Point defects in crystals that contain niobium: maximum shift of a host atom and outward shift of the neighbours

The table below lists the maximum shift of a host atom and outward shift of the neighbours of 11 point defects in crystals that contain niobium. All values were calculated with PBE+D3(BJ) in the unnamed code.

```json
[
  {"crystal": "Nb3SnS8", "crystal structure": "Imm2", "defect": "Nb vacancy (site 2 of 2), cell of 23 atoms", "max. shift of a host atom (Å)": 1.2, "mean outward shift of neighbours (Å)": -0.17},
  {"crystal": "TaNb3Se4S4", "crystal structure": "P3m1", "defect": "Nb vacancy (site 1 of 3), cell of 35 atoms", "max. shift of a host atom (Å)": 1.1, "mean outward shift of neighbours (Å)": -0.05},
  {"crystal": "Nb2SeS3", "crystal structure": "P3m1", "defect": "Se vacancy (site 2 of 2), cell of 35 atoms", "max. shift of a host atom (Å)": 0.5, "mean outward shift of neighbours (Å)": 0.18},
  {"crystal": "Ta3NbSeS7", "crystal structure": "P3m1", "defect": "S vacancy (site 7 of 7), cell of 35 atoms", "max. shift of a host atom (Å)": 0.5, "mean outward shift of neighbours (Å)": 0.21},
  {"crystal": "NbSeS", "crystal structure": "P6_3mc", "defect": "S vacancy, cell of 23 atoms", "max. shift of a host atom (Å)": 0.4, "mean outward shift of neighbours (Å)": 0.18},
  {"crystal": "Nb2W2Se7S", "crystal structure": "P3m1", "defect": "Se vacancy (site 4 of 7), cell of 47 atoms", "max. shift of a host atom (Å)": 0.3, "mean outward shift of neighbours (Å)": 0.15},
  {"crystal": "NbWSe2S2", "crystal structure": "P3m1", "defect": "Se-on-W antisite, cell of 24 atoms", "max. shift of a host atom (Å)": 0.2, "mean outward shift of neighbours (Å)": 0.10},
  {"crystal": "Nb3VSe8", "crystal structure": "P3m1", "defect": "Nb vacancy (site 1 of 3), cell of 35 atoms", "max. shift of a host atom (Å)": 0.1, "mean outward shift of neighbours (Å)": -0.07},
  {"crystal": "NbWTe2Se2", "crystal structure": "P3m1", "defect": "W-on-Nb antisite, cell of 24 atoms", "max. shift of a host atom (Å)": 0.1, "mean outward shift of neighbours (Å)": -0.05},
  {"crystal": "Nb2W2Se3S5", "crystal structure": "P3m1", "defect": "Nb-on-W antisite (next to 3 S and 3 Se), cell of 48 atoms", "max. shift of a host atom (Å)": 0.0, "mean outward shift of neighbours (Å)": 0.03},
  {"crystal": "HfNb2SnS8", "crystal structure": "P3m1", "defect": "S vacancy (site 2 of 8), cell of 47 atoms", "max. shift of a host atom (Å)": 0.0, "mean outward shift of neighbours (Å)": 0.02}
]
```

Ordering the crystals by outward shift of the neighbours did not bring their maximum shift of a host atom into any evident pattern. Separating the 4 crystals that contain tungsten from the others gave a mean maximum shift of a host atom of 0.1 Å for the former and 0.5 Å for the latter.